Listed below are 7 crystals that contain selenium together with their minimum direct gaps. These values were obtained from PBE calculations in CP2K. The calculations were performed on structures that had been relaxed beforehand with PBE+D3(BJ). The mean atomic mass is included for reference. It is determined by the formula, not by the calculations.

| crystal | structure | minimum direct gap (eV) | mean atomic mass (u) |
|---|---|---|---|
| WSeS | Imm2 | 1.38 | 98.3 |
| ZrSnSe4 | P-3m1 | 0.83 | 87.6 |
| Ta2Se5 | Pmmn | 0.81 | 108.1 |
| W4TeSe7 | P3m1 | 1.19 | 118.0 |
| Mo2Se3S | P-3m1 | 0.84 | 76.8 |
| Sn4SeS7 | Pm | 0.85 | 64.9 |
| WMoSe4 | Pmmn | 1.08 | 99.3 |

The largest minimum direct gap in the table belongs to WSeS (1.38 eV). The smallest belongs to Ta2Se5 (0.81 eV). From these data, no systematic connection between mean atomic mass and minimum direct gap can be identified. Despite closely similar values of mean atomic mass (98.3 u for WSeS, 99.3 u for WMoSe4), the minimum direct gap is 1.38 eV for WSeS and 1.08 eV for WMoSe4.